**Data memo: ionisation energy, minimum direct gap and electron affinity of films that contain zinc**

Scope: 8 films that contain zinc. Quantities: ionisation energy, minimum direct gap and electron affinity. Method: PW91, run in SIESTA. Structural relaxation was done separately, with PBEsol, prior to these calculations.

```
crystal             crystal structure    film  ionisation energy (eV)  minimum direct gap (eV)  electron affinity (eV)
VZn2BAs4(100)                     I-4   5.3 Å                   4.757                     0.40                    4.46
ZnSnSbAs(11-20)                   R3m   8.5 Å                   4.633                     0.60                    4.34
K4ZnAsP(11-20)                    R3m   5.6 Å                   1.596                     0.98                    0.62
MgZnO2(010)                      C2/m   7.5 Å                   4.439                     1.00                    3.50
ScZnInO4(11-20)                   R3m   8.5 Å                   5.298                     1.99                    3.30
V2Zn2O7(110)                     C2/m  10.1 Å                   7.289                     2.43                    4.95
MgZnCd2S4(11-20)                 P3m1   6.0 Å                   6.116                     2.62                    3.50
Mg2Zn3Se2S3(11-20)                R3m   5.9 Å                   5.961                     2.98                    2.98
```

The minimum direct gap is largest for Mg2Zn3Se2S3(11-20), at 2.98 eV, and smallest for VZn2BAs4(100), at 0.40 eV. Most crystals with a higher ionisation energy also show a larger minimum direct gap. The tendency does not hold for VZn2BAs4(100) and K4ZnAsP(11-20). Although VZn2BAs4(100) has the higher ionisation energy, 4.757 eV against 1.596 eV, its minimum direct gap of 0.40 eV is smaller than the 0.98 eV of K4ZnAsP(11-20). Averaged over the 3 crystals that contain arsenic, the minimum direct gap is 0.66 eV. Over the remaining crystals it is 2.20 eV.